For 10 crystals of space group Pm-3m, the bulk moduli were calculated with PBEsol using the unnamed code. The results are collected in the following table. The mean atomic mass is not a product of the calculations. It is fixed by the chemical formula.

```
crystal,bulk modulus (GPa),mean atomic mass (u)
NbIr3,346,167.4
TaRu3,305,121.0
ScIr3,272,155.4
IrGa,244,131.0
AlPt,202,111.0
TaO3,195,57.2
PdCu3N,192,62.2
Pd3In,173,108.5
ScPd3,169,91.1
ZrAl3,109,43.0
```

On the whole, the bulk modulus is higher where the mean atomic mass is higher, though the tendency is not strict. The tendency does not hold for Pd3In and TaO3. Although the mean atomic mass of Pd3In is higher (108.5 u, compared with 57.2 u), its bulk modulus of 173 GPa is lower than the 195 GPa of TaO3. The bulk modulus ranges from 109 GPa for ZrAl3 to 346 GPa for NbIr3. Of the crystals in the table, 3 contain iridium. Their mean bulk modulus is 287 GPa, while that of the other crystals is 192 GPa.